**Maximum atomic spin moment, volume per atom and formation energy of crystals of space group R3m**

The table below gives the maximum atomic spin moment, volume per atom and formation energy of 14 crystals of space group R3m, calculated with PBE+U in VASP 6.6.1. Mean atomic masses are included for reference. They are fixed by the composition and do not come from the calculations.

```
crystal,max. spin moment of an atom (μB),volume per atom (Å³),formation energy (eV/atom),mean atomic mass (u)
Ba2Gd3Al9,7.02,23.9,-0.37,70.7
Cs2MgMnF6,4.68,17.4,-3.26,45.9
Gd3Y3Fe23,7.14,15.1,-0.03,69.8
Gd2Ni14Sn3,6.91,14.2,-0.26,78.5
NaMn2Rh3O8,4.56,11.9,-1.56,40.7
Co3AsO7,2.98,11.9,-1.35,33.1
BaV3O6,1.73,11.5,-2.24,38.6
SrV3O6,1.72,11.1,-2.28,33.6
CaV3O6,1.71,10.9,-2.29,28.9
LiCr3Fe2O8,4.28,10.7,-2.15,28.8
LiMg2Mn3O8,3.51,10.6,-2.33,24.9
Fe2Co3AgO8,4.24,10.5,-1.28,37.5
LiFe3Co2O8,4.22,10.4,-1.62,30.0
LiAl3Co2O8,2.69,9.5,-2.57,23.8
```

As a rule, though not without exceptions, the crystals with a larger maximum atomic spin moment are also those with a higher mean atomic mass. LiCr3Fe2O8 and BaV3O6 illustrate an exception: the maximum atomic spin moment of LiCr3Fe2O8 (4.28 μB) is larger than that of BaV3O6 (1.73 μB), but the mean atomic mass of LiCr3Fe2O8 (28.8 u) is lower than that of BaV3O6 (38.6 u).

Along the series CaV3O6 1.71 μB, SrV3O6 1.72 μB, BaV3O6 1.73 μB, in which a single element is replaced by the one below it in the same group, the maximum atomic spin moment rises at every step. A mean maximum atomic spin moment of 7.02 μB is found for the 3 crystals that contain gadolinium, and one of 3.30 μB for those that do not.